The rows hold 7 crystals that contain sulfur. Their effective hole mass, effective electron mass and density are calculated values, obtained with r2SCAN in the unnamed code.

```
crystal	structure	hole mass (mₑ)	electron mass (mₑ)	density (g/cm³)
CdS	zinc blende	0.351	0.15	4.725
Zn6Se5S	P31m	0.361	0.14	5.107
HfS2	P4_2/nmc	0.440	0.48	6.563
Zn3HgS4	P3m1	0.498	0.16	5.182
Ca2Zr2S3O3	Fmm2	0.814	0.52	3.747
LiNbS3	R3c	0.823	0.73	3.334
Pb4TeSO10	Cm	1.726	0.57	7.092
```

Here the density of a crystal does not help to predict its effective electron mass. Pb4TeSO10 has the highest density in the table, 7.092 g/cm³. LiNbS3 has the lowest density, 3.334 g/cm³.